For 8 crystals of space group R-3, we calculated the effective hole mass and minimum direct gap with mBJ, using VASP. The results are collected in the table below. We used structures that had previously been relaxed with PBE. The mean atomic mass is not produced by the calculations but is fixed by the formula.

| crystal | hole mass (mₑ) | minimum direct gap (eV) | mean atomic mass (u) |
|---|---|---|---|
| La2SnPbO6 | 2.1 | 3.80 | 70 |
| TaNbH2O6 | 1.0 | 3.49 | 37 |
| Li16Sb2N8O | 1.1 | 3.67 | 18 |
| Tl6SeO6 | 1.3 | 2.23 | 108 |
| TiZnO3 | 1.8 | 3.95 | 32 |
| Li2TaNbO6 | 2.3 | 3.85 | 38 |
| Tl6TeO6 | 1.1 | 2.30 | 112 |
| Al2O3 | 2.5 | 7.52 | 20 |

The effective hole mass and the minimum direct gap largely go together in this set: a larger effective hole mass usually comes with a larger minimum direct gap. The trend does not hold for Tl6SeO6 and TaNbH2O6. Although the effective hole mass of Tl6SeO6 is larger (1.3 mₑ versus 1.0 mₑ), its minimum direct gap (2.23 eV) is smaller than that of TaNbH2O6 (3.49 eV). The effective hole mass is largest for Al2O3 (2.5 mₑ) and smallest for TaNbH2O6 (1.0 mₑ).